**Computed minimum optical phonon frequency and shear modulus of crystals of space group Cm**

We report the minimum optical phonon frequency and shear modulus of 13 crystals of space group Cm. Each value was calculated with PET-MAD-S 1.6, as implemented in UPET.

| crystal | min. optical phonon at Γ (cm⁻¹) | shear modulus (GPa) |
|---|---|---|
| YAlIn2N4 | 96.7 | 51.4 |
| Zn5Cd5Se8S2 | 27.9 | 21.3 |
| Pt6Te5S | 70.0 | 25.5 |
| Ti2VMoN4 | 166.3 | 142.6 |
| Zr2Ti3 | 46.6 | 21.1 |
| In3SbAsP | 48.5 | 24.2 |
| AlGa2In3Sb6 | 36.4 | 23.9 |
| GaGeSn2 | 46.6 | 21.7 |
| Be5HgTe6 | 45.7 | 31.2 |
| TaWCN | 167.7 | 189.5 |
| Ga5SbAs4 | 63.0 | 38.5 |
| GeSn2Sb | 39.0 | 20.1 |
| Ti3SeS2 | 132.5 | 76.3 |

Crystals with a higher minimum optical phonon frequency tend to have a higher shear modulus as well. The trend does not hold for Zr2Ti3 and AlGa2In3Sb6. Although the minimum optical phonon frequency of Zr2Ti3 is higher (46.6 cm⁻¹ compared with 36.4 cm⁻¹), its shear modulus is lower, at 21.1 GPa against 23.9 GPa. Crystals that contain nitrogen, 3 in number, have a mean minimum optical phonon frequency of 143.6 cm⁻¹, whereas the others have one of 55.6 cm⁻¹. The highest minimum optical phonon frequency in the set belongs to TaWCN, at 167.7 cm⁻¹, while Zn5Cd5Se8S2 has the lowest minimum optical phonon frequency, at 27.9 cm⁻¹.